We calculated the work function and density of states near the Fermi level of 12 films with (001) faces with PW91 in GPAW, and the results are listed below. For the geometry, we relied on structures that had already been relaxed with PBE.

```
crystal        crystal structure                     film  work function (eV)  DOS within 0.2 eV of the Fermi level (states/eV per atom)
AuSn4(001)                  Ccce                    6.6 Å               3.998                                                      0.405
NiCu3Pt(001)                   –  13 Å, Pt at the surface               5.335                                                      0.879
TiSi2(001)                     –   9 Å, Ti at the surface               3.689                                                      0.808
Ta2Mo(001)                  Fmmm                   13.6 Å               4.690                                                      0.988
CoNiSiGe(001)             P2_1/m                   17.8 Å               4.473                                                      0.556
Rh(001)                      fcc                    5.7 Å               4.978                                                      1.602
ZrTiSi4(001)                   –   9 Å, Zr at the surface               3.462                                                      0.620
Co(001)                      fcc                    3.5 Å               4.641                                                      1.147
Pt4Ir(001)                  I4/m                    5.9 Å               5.740                                                      1.845
YScSb2(001)                    –   12 Å, Y at the surface               4.144                                                      0.195
ScSb(001)                      –  12 Å, Sc at the surface               4.337                                                      0.170
ZrTiC2(001)                    –   9 Å, Zr at the surface               3.587                                                      0.211
```

No crystal here goes above the density of states near the Fermi level of Pt4Ir(001), which is 1.845 states/eV per atom, or below that of ScSb(001), which is 0.170 states/eV per atom. If you sort the crystals by work function, the density of states near the Fermi level generally climbs along with it, if not at every single step. Not every crystal fits, though. ScSb(001) has a larger work function than ZrTiSi4(001) (4.337 eV against 3.462 eV), yet a lower density of states near the Fermi level (0.170 states/eV per atom against 0.620 states/eV per atom).